This table collects calculated volume per atom and effective electron mass for 13 crystals that contain beryllium. All values come from PBEsol calculations carried out in the unnamed plane-wave code.

```
crystal          structure  volume per atom (Å³)  electron mass (mₑ)
Be2C          antifluorite                 6.675               0.296
CaBeO4              P2_1/c                 9.279               1.454
BeAl2SiN4            I-42m                 9.426               0.375
MgBeC         half-Heusler                 9.883               0.283
MgBeC4                Cmmm                11.024               0.392
Mg3BeC2              Pn-3m                11.741               0.256
ZnBeS2                 R3m                16.662               0.399
ZnBeGeSnP4             I-4                19.590               0.443
ZnBe2CdSe4              Cm                20.623               0.161
ZnBe2CdTe3Se            Cm                24.676               0.179
ZnBeTe2              I-42d                24.761               0.344
BeCd4Te4Se             R3m                30.450               0.081
La2BeAs2Te           P-6m2                32.773               0.677
```

At one end of the range stands CaBeO4, with an effective electron mass of 1.454 mₑ. At the other stands BeCd4Te4Se, with 0.081 mₑ. No consistent connection between the effective electron mass and the volume per atom can be seen among these crystals.